We look at 6 crystals of space group P-4m2. The table gives their lattice parameter c and band gap. The values were calculated in ABINIT 10.8.3 with revPBE.

| crystal | c (Å) | band gap (eV) |
|---|---|---|
| ZrHfSe4 | 6.80 | 0.4 |
| ZrHfS4 | 6.47 | 0.9 |
| HfTiS4 | 6.36 | 0.3 |
| HfGeO4 | 5.57 | 1.0 |
| HfTiO4 | 5.33 | 2.5 |
| ZrHfO4 | 5.31 | 4.3 |

Crystals with a larger band gap mostly have a smaller lattice parameter c. Compare ZrHfSe4 and HfTiS4. The band gap is larger for ZrHfSe4, 0.4 eV against 0.3 eV. Still, the lattice parameter c of ZrHfSe4 is larger, 6.80 Å against 6.36 Å. Consider ZrHfO4 5.31 Å, ZrHfS4 6.47 Å, ZrHfSe4 6.80 Å. Only one element is replaced, by the next one down the group. The lattice parameter c goes up every time.